The table lists the shear modulus and bulk modulus of 6 crystals of space group P-3m1 that contain hydrogen, calculated with PET-MAD-S 1.6 in UPET.

```json
[
  {"crystal": "Al2GaH9", "shear modulus (GPa)": 44.6, "bulk modulus (GPa)": 61},
  {"crystal": "Li2AgHF2", "shear modulus (GPa)": 20.3, "bulk modulus (GPa)": 57},
  {"crystal": "GaIn2H9", "shear modulus (GPa)": 29.6, "bulk modulus (GPa)": 53},
  {"crystal": "K9Te3HF2", "shear modulus (GPa)": 13.9, "bulk modulus (GPa)": 21},
  {"crystal": "K9Te3H2F", "shear modulus (GPa)": 12.8, "bulk modulus (GPa)": 19},
  {"crystal": "Cs2LiGaH6", "shear modulus (GPa)": 11.8, "bulk modulus (GPa)": 18}
]
```

The shear modulus and the bulk modulus tend to rise together. An exception: GaIn2H9, with a higher shear modulus than Li2AgHF2 (29.6 GPa against 20.3 GPa), has a bulk modulus of 53 GPa, which is lower than the 57 GPa of Li2AgHF2. The highest bulk modulus belongs to Al2GaH9 (61 GPa), the lowest bulk modulus to Cs2LiGaH6 (18 GPa).